The table lists the basal-plane thermal expansion coefficient at 300 K, entropy at 298 K and lattice thermal conductivity at 300 K of 10 crystals that contain arsenic, calculated with PBEsol in VASP 6.6.1.

| crystal | structure | basal-plane thermal expansion coefficient at 300 K (×10⁻⁶/K) | entropy at 298 K (J/(K·mol of atoms)) | lattice thermal conductivity at 300 K (W/(m K)) |
|---|---|---|---|---|
| AlAs | wurtzite | 3.6 | 27.94 | 58.0 |
| Al2AsP | P3m1 | 3.2 | 24.72 | 45.1 |
| Ga3AsP2 | P3m1 | 5.1 | 28.58 | 38.2 |
| Al2SbAs | P3m1 | 3.9 | 31.02 | 28.6 |
| CaBe2As2 | P-3m1 | 10.0 | 24.21 | 28.3 |
| Al4Sb3As | P3m1 | 3.6 | 32.43 | 21.9 |
| SrZn2As2 | P-3m1 | 12.4 | 37.48 | 5.1 |
| SrCd2As2 | P-3m1 | 12.2 | 41.93 | 2.8 |
| KSnAs | P6_3mc | 10.6 | 42.71 | 2.7 |
| K4ZnAs2 | R-3m | 34.2 | 45.18 | 1.1 |

The entropy at 298 K peaks at 45.18 J/(K·mol of atoms) for K4ZnAs2 and bottoms out at 24.21 J/(K·mol of atoms) for CaBe2As2. Crystals with a higher lattice thermal conductivity at 300 K mostly have a lower entropy at 298 K. AlAs and CaBe2As2 go against this tendency: AlAs has the higher lattice thermal conductivity at 300 K (58.0 W/(m K) against 28.3 W/(m K)), yet its entropy at 298 K is higher (27.94 J/(K·mol of atoms) against 24.21 J/(K·mol of atoms)). Of the crystals, 4 contain aluminium. Their mean entropy at 298 K is 29.03 J/(K·mol of atoms), compared with 36.68 J/(K·mol of atoms) for the rest.